# Crystals of space group I4/mcm that contain oxygen and their lattice parameter a and density

Listed here are 12 crystals of space group I4/mcm that contain oxygen with their lattice parameter a and density. The values come from calculations with LDA, run in SIESTA.

| crystal | a (Å) | density (g/cm³) |
|---|---|---|
| MgTiO3 | 5.195 | 4.0 |
| MgZrO3 | 5.514 | 4.5 |
| SrTiO3 | 5.452 | 5.3 |
| MgSnO3 | 5.467 | 5.4 |
| ScGaO3 | 5.231 | 5.4 |
| ScInO3 | 5.630 | 5.6 |
| BaZrO3 | 5.865 | 6.4 |
| SrSnO3 | 5.624 | 6.5 |
| SrSbNO2 | 5.683 | 6.5 |
| MgHfO3 | 5.467 | 7.1 |
| SrBiNO2 | 5.877 | 7.7 |
| SrHfO3 | 5.648 | 8.0 |

In most cases, a crystal whose density is higher also has a larger lattice parameter a. MgHfO3 runs against this tendency: its density of 7.1 g/cm³ is higher than that of ScInO3 (5.6 g/cm³), yet its lattice parameter a, 5.467 Å, is smaller than the 5.630 Å of ScInO3. Also at odds with the tendency is ScGaO3 relative to MgZrO3. Its density (5.4 g/cm³) is higher than that of MgZrO3 (4.5 g/cm³), and still its lattice parameter a (5.231 Å) is smaller than the value for MgZrO3 (5.514 Å).

Compared with measurements, LDA usually gives slightly smaller volumes and therefore slightly higher densities.